### Bismuth-doped crystals: distance to the site's neighbours, substitution energy, maximum atomic spin moment and maximum gap near the Fermi level

We calculated the distance to the site's neighbours, substitution energy, maximum atomic spin moment and maximum gap near the Fermi level of 13 bismuth-doped crystals with r2SCAN, using the unnamed code. The table collects the results.

\begin{tabular}{lrrrrrr}
\hline
crystal & crystal structure & defect & mean distance to neighbours (Å) & substitution energy (eV) & max. spin moment of an atom (μB) & max. gap near the Fermi level (eV) \\
\hline
Ta2VO6 & P4\_2/mnm & Bi-doped, cell of 36 atoms & 2.2835 & 5.460 & 1.977 & 0.48 \\
MgSe & wurtzite & Bi-doped, cell of 72 atoms & 2.8271 & 4.159 & 0.325 & 1.85 \\
MgTe & R3m & Bi-doped, cell of 42 atoms & 2.9009 & 2.877 & 0.319 & 1.81 \\
ZnTe & wurtzite & Bi-doped, cell of 36 atoms & 3.0520 & 2.787 & 0.291 & 1.33 \\
HfSiN2O & P2\_1 & Bi-doped, cell of 30 atoms & 2.1770 & 7.034 & 0.271 & 2.14 \\
GeO2 & P3\_121 & Bi-doped, cell of 27 atoms & 2.0997 & 3.654 & 0.262 & 2.23 \\
Sr2SnO4 & Cmce & Bi-doped, cell of 28 atoms & 2.1965 & 3.452 & 0.196 & 2.13 \\
CdSiP2 & I-42d & Bi-doped, cell of 40 atoms & 2.7676 & 2.545 & 0.188 & 0.52 \\
ZrSiO4 & I4\_1/amd & Bi-doped, cell of 48 atoms & 2.0310 & 9.577 & 0.174 & 2.62 \\
ZrO2 & P2\_1/c & Bi-doped, cell of 48 atoms & 2.2675 & 8.883 & 0.159 & 2.68 \\
ZrSiGe2O8 & C2/m & Bi-doped, cell of 48 atoms & 2.1600 & 8.962 & 0.144 & 1.42 \\
Cd2SiGeO6 & R3 & Bi-doped, cell of 40 atoms & 2.1928 & 6.673 & 0.136 & 1.00 \\
SrSnB2O6 & R-3 & Bi-doped, cell of 40 atoms & 2.2216 & 3.189 & 0.130 & 3.00 \\
\hline
\end{tabular}

The substitution energy ranges from 2.545 eV for Bi-doped CdSiP2 up to 9.577 eV for Bi-doped ZrSiO4. Crystals with a larger distance to the site's neighbours mostly have a lower substitution energy. Bi-doped GeO2 and Bi-doped ZrO2 are one counterexample. The distance to the site's neighbours of Bi-doped ZrO2 (2.2675 Å) is larger than that of Bi-doped GeO2 (2.0997 Å), but the substitution energy of Bi-doped ZrO2 (8.883 eV) is higher than that of Bi-doped GeO2 (3.654 eV).